Computed volume per atom, density and maximum zone-centre phonon frequency without LO shift of selected crystals that contain lithium

The data set contains 7 crystals that contain lithium. For each, the volume per atom, density and maximum zone-centre phonon frequency without LO shift were calculated with MACE-MPA-0, using MACE 0.3.16.

| crystal | structure | volume per atom (Å³) | density (g/cm³) | max. phonon at Γ, no LO shift (cm⁻¹) |
|---|---|---|---|---|
| LiMgBO3 | C2/c | 9.478 | 2.6 | 1242 |
| SrLi4N2 | I4_1/amd | 13.918 | 2.4 | 695 |
| Li3N | P6_3/mmc | 8.562 | 1.7 | 596 |
| Li6CdCl8 | Fm-3m | 19.084 | 2.5 | 379 |
| LiCu3O2 | Pn-3m | 10.957 | 5.8 | 344 |
| Li7Mg | P-6m2 | 20.064 | 0.8 | 321 |
| LiPdSn2 | Heusler | 19.777 | 7.4 | 226 |

Crystals with a larger volume per atom tend to have a lower maximum zone-centre phonon frequency without LO shift, although the relation is not strict. The tendency does not hold for LiMgBO3 and Li3N. Although the volume per atom of LiMgBO3 is larger (9.478 Å³ compared with 8.562 Å³), its maximum zone-centre phonon frequency without LO shift, 1242 cm⁻¹, is higher than that of Li3N, 596 cm⁻¹. LiMgBO3 shows the highest maximum zone-centre phonon frequency without LO shift in the set, 1242 cm⁻¹, while LiPdSn2 shows the lowest, 226 cm⁻¹.